Calculated substitution energy and change in volume per atom for point defects in crystals that contain oxygen

The following substitution energy and change in volume per atom of 14 point defects in crystals that contain oxygen were calculated with SevenNet 0.13.0 at the SevenNet-0 level.

| crystal | crystal structure | defect | substitution energy (eV) | change in volume (%) |
|---|---|---|---|---|
| OsO3 | ReO3 type | H-doped, cell of 32 atoms | 1.029 | -7.97 |
| Zr3HfO8 | I-42m | Nb-doped, cell of 24 atoms | 2.955 | -0.80 |
| La2Ti2O7 | Fd-3m | Sr-doped, cell of 44 atoms | 2.274 | -0.20 |
| La2O3 | P-3m1 | N-doped, −1% biaxial strain in the (0001) plane, cell of 30 atoms | 4.923 | 0.49 |
| Sc2O3 | R-3c | N-doped, cell of 40 atoms | 5.123 | 0.69 |
| GeSn3O8 | Immm | Ta-doped, cell of 24 atoms | -3.367 | 0.71 |
| BaSrO2 | P4/mmm | Cs-doped, cell of 32 atoms | 3.920 | 0.77 |
| GeO2 | P4_12_12 | N-doped, cell of 24 atoms | 4.650 | 0.90 |
| LaYGeO5 | Pc | N-doped, cell of 32 atoms | 4.811 | 1.89 |
| ZrO2 | P2_1/c | Y-doped, cell of 24 atoms | 1.843 | 2.38 |
| SiO2 | P4_2/mnm | F-doped, cell of 24 atoms | 1.506 | 2.67 |
| HfO2 | P2_1/c | Y-doped, cell of 24 atoms | 2.433 | 2.87 |
| MgO | rock salt | Hf-doped, cell of 54 atoms | 3.354 | 2.96 |
| Mg7ZnO8 | P2/m | As-doped, cell of 32 atoms | 10.094 | 9.55 |

The table gives no sign of a systematic relation between substitution energy and change in volume per atom. As-doped Mg7ZnO8 has the largest change in volume per atom in the table (9.55 %), and H-doped OsO3 has the smallest change in volume per atom (-7.97 %). The energies refer to neutral defects and to atoms taken from or returned to the pure elements.